The table lists the defect formation energy and maximum atomic spin moment of 7 point defects in crystals that contain selenium, all calculated with PBEsol in SIESTA.

```
crystal   crystal structure                                                                   defect  defect formation energy (eV)  max. spin moment of an atom (μB)
Mn2SeS                 R-3m                                       S-on-Se antisite, cell of 28 atoms                          -0.6                               4.1
FeCuSe2               P-42m                       Fe-on-Cu antisite (10-fold site), cell of 32 atoms                          -0.1                               3.1
SrSe                 I4/mmm  H interstitial, +3% biaxial strain in the (001) plane, cell of 33 atoms                           1.5                               0.4
GaSe                      –                               Ga-on-Se antisite, sheet, cell of 36 atoms                           2.0                               0.3
Cd3TeSe2               P3m1                               Cd vacancy (site 4 of 6), cell of 35 atoms                           2.6                               0.0
Ga2SeS                    –                               Ga-on-Se antisite, sheet, cell of 32 atoms                           3.3                               0.3
La2SeO2               P-3m1                                             La vacancy, cell of 29 atoms                          11.4                               0.2
```

Of the crystals in the table, the S-on-Se antisite in Mn2SeS has the largest maximum atomic spin moment, at 4.1 μB, while the Cd vacancy in Cd3TeSe2 has the smallest, at 0.0 μB. The defect formation energy and the maximum atomic spin moment largely run against each other: a higher defect formation energy usually comes with a smaller maximum atomic spin moment. The Ga-on-Se antisite in Ga2SeS and the Cd vacancy in Cd3TeSe2 provide a counterexample. The defect formation energy of the Ga-on-Se antisite in Ga2SeS is higher (3.3 eV against 2.6 eV), but the maximum atomic spin moment of the Ga-on-Se antisite in Ga2SeS is larger (0.3 μB against 0.0 μB). We treat the defects as neutral, and their energies are taken relative to the pure elements with which atoms are exchanged.